**Films that contain indium: mean nearest-neighbour distance, ionisation energy and minimum direct gap**

Below are the mean nearest-neighbour distance, ionisation energy and minimum direct gap of 15 films that contain indium, as calculated using LDA in SIESTA.

```
crystal              crystal structure                    film  mean nearest-neighbour distance (Å)  ionisation energy (eV)  minimum direct gap (eV)
InP(10-10)                    wurtzite                  10.9 Å                               2.5015                     5.2                      1.1
InAs(11-20)                   wurtzite                   6.4 Å                               2.6157                     5.4                      1.3
In2CO(11-20)                     P-6m2                   3.9 Å                               2.1416                     4.9                      1.0
GaInBiSb(11-20)                    R3m                   9.1 Å                               2.7178                     4.4                      0.6
AlGaInAs3(100)                       –  8 Å, As at the surface                               2.4720                     5.1                      1.2
GaInSb2(11-20)                    P3m1                   8.9 Å                               2.6703                     4.9                      1.2
ScInN2(11-20)                     P3m1                   7.1 Å                               2.0434                     4.7                      1.6
Al2Ga2In2As3P3(100)                  –   8 Å, P at the surface                               2.4128                     5.3                      1.2
InCuSe2(110)                     I-42d                   6.1 Å                               2.4157                     5.5                      1.0
GaInTeS(100)                    Pmn2_1                   4.1 Å                               2.5743                     5.4                      0.9
InSb(110)                            –  9 Å, Sb at the surface                               2.8098                     4.8                      0.8
GaInTe5(100)                       I-4                  11.9 Å                               2.6957                     5.3                      0.9
In2SbAs(110)                         –  9 Å, As at the surface                               2.7029                     5.0                      0.7
InCuTe2(110)                     I-42d                   6.5 Å                               2.5815                     5.0                      0.6
In2O3(0001)                       R-3c                   7.3 Å                               2.0625                     7.3                      1.7
```

Crystals whose mean nearest-neighbour distance is larger mostly show a smaller minimum direct gap. InAs(11-20) and In2CO(11-20) are an exception: the mean nearest-neighbour distance of InAs(11-20) is larger (2.6157 Å against 2.1416 Å), but its minimum direct gap of 1.3 eV is larger than that of In2CO(11-20) (1.0 eV).

GaInSb2(11-20) and InCuSe2(110) are a further exception: GaInSb2(11-20) has the larger mean nearest-neighbour distance (2.6703 Å against 2.4157 Å), yet its minimum direct gap, at 1.2 eV, is larger than that of InCuSe2(110) at 1.0 eV. Averaged over the 3 crystals that contain tellurium, the minimum direct gap is 0.8 eV. For the others the mean is 1.1 eV.